**Table of distance to the site's neighbours and change in volume per atom for point defects in crystals that contain strontium**

Listed here are distance to the site's neighbours and change in volume per atom for 14 point defects in crystals that contain strontium. They were obtained from calculations with LAMMPS at the rigid-ion Morse level.

```
crystal     crystal structure                      defect  mean distance to neighbours (Å)  change in volume (%)
SrTiO3       cubic perovskite  Ge-doped, cell of 40 atoms                             1.92                 -0.90
Sr4SnO6                  R-3c  Ge-doped, cell of 44 atoms                             1.92                 -1.36
SrSnO3                   Imma  Ge-doped, cell of 30 atoms                             1.93                 -2.63
Sr3Ti2O7               I4/mmm  Zr-doped, cell of 48 atoms                             2.06                  2.05
Sr2TiO4                I4/mmm  Zr-doped, cell of 35 atoms                             2.07                  2.77
BaSr2Ti3O9              P-3m1  Zr-doped, cell of 30 atoms                             2.08                  2.84
Sr3Ca2O5                 C2/m  Ba-doped, cell of 30 atoms                             2.62                  1.40
Sr3Sc2O6               I4/mmm  Ba-doped, cell of 33 atoms                             2.72                  1.57
Sr2GeO4                  Ama2  Ba-doped, cell of 28 atoms                             2.73                  2.59
BaSrTiSnO6              F-43m  Mg-doped, cell of 40 atoms                             2.76                 -0.21
SrCaTi2O6               I-42m  Ba-doped, cell of 40 atoms                             2.78                  0.97
SrZrO3                   Pnma  Ba-doped, cell of 40 atoms                             2.83                  0.95
Sr2ZrSnO6                I4/m  Ba-doped, cell of 30 atoms                             2.85                  1.05
Sr2ZrTiO6                I4/m  Ba-doped, cell of 30 atoms                             2.88                  1.00
```

The mean distance to the site's neighbours is 2.85 Å over the 3 crystals that contain zirconium and 2.33 Å over all other entries. No clear dependence of the distance to the site's neighbours on the change in volume per atom can be read from the table.